So far, 12 crystals of space group P3m1 that contain tin have been calculated with PBEsol in FLEUR MaX-R8.1, and their densities of states near the Fermi level are listed in the table. The mean atomic mass is not a calculated result but follows from the formula.

```
crystal     mean atomic mass (u)  DOS within 0.2 eV of the Fermi level (states/eV per atom)
Cd2SnTeSe2                104.85                                                       0.15
Cd3SnO4                    64.99                                                       0.16
GeSnPbC                   102.64                                                       0.32
AgPd2Sn2                  111.63                                                       0.33
AgAu2Sn2                  147.85                                                       0.36
InCuAgSn                  101.24                                                       0.38
AuPdSnBi                  157.77                                                       0.42
NiAuSnBi                  145.84                                                       0.47
NiAuPdSn                  120.20                                                       0.51
HfSnPbC                   129.10                                                       0.57
CoCuAuSn                  109.54                                                       0.64
Nb2CoCuSn2                 90.95                                                       0.80
```

Across these crystals, density of states near the Fermi level does not follow mean atomic mass in any obvious way. Taking the 3 crystals that contain copper separately, their mean density of states near the Fermi level is 0.61 states/eV per atom, and that of the others 0.37 states/eV per atom.